Crystals that contain zinc: density and volume per atom

This table gives calculated density and volume per atom for 15 crystals that contain zinc. The method is SevenNet-l3i5, and the calculations were done in SevenNet 0.13.0. The mean atomic mass is taken from the formula of each crystal. It is not a result of the calculations.

```
crystal       structure  mean atomic mass (u)  density (g/cm³)  volume per atom (Å³)
RbKZn2F6         P4/mmm                  36.9             4.27                 14.36
MgZnO2             Cmmm                  30.4             3.92                 12.88
ZnGeO2            P-4m2                  42.5             4.69                 15.04
Zn2Cd2TeSe3        Pmm2                  90.0             5.32                 28.08
TiZnAu6          P4/mmm                 161.9            15.36                 17.50
MgZn7Cd2Te10         Pm                  99.1             5.25                 31.37
ZnPbTe2            R-3m                 131.9             7.46                 29.39
MgZnTe2           P-31m                  86.2             5.60                 25.57
Zn2Si2GeO8         C2/m                  29.8             4.32                 11.46
MgZn2Te3           P3m1                  89.6             4.77                 31.24
Mn4ZnCdS8         F-43m                  46.7             4.43                 17.52
Mg3Zn3W2N8           Pm                  46.8             5.98                 12.99
MgZn2CdO4          P3m1                  41.4             5.12                 13.44
Zn2SnO3            Imm2                  49.6             5.65                 14.58
ZnSnTeSe           P3m1                  97.7             5.03                 32.24
```

At one end of the density column stands TiZnAu6 with 15.36 g/cm³. At the other end stands MgZnO2 with 3.92 g/cm³. Where the density is higher, the mean atomic mass is mostly higher too. Not every crystal fits. Mg3Zn3W2N8 has the higher density (5.98 g/cm³, against 5.03 g/cm³ for ZnSnTeSe) but the lower mean atomic mass (46.8 u, against 97.7 u). Although the atoms of ZnSnTeSe are heavier than those of Mg3Zn3W2N8, ZnSnTeSe is less dense. This is because its volume per atom, 32.24 Å³, is larger than that of Mg3Zn3W2N8, 12.99 Å³.

Such calculations leave open whether every one of these crystals can be made. Some of them exist only on paper.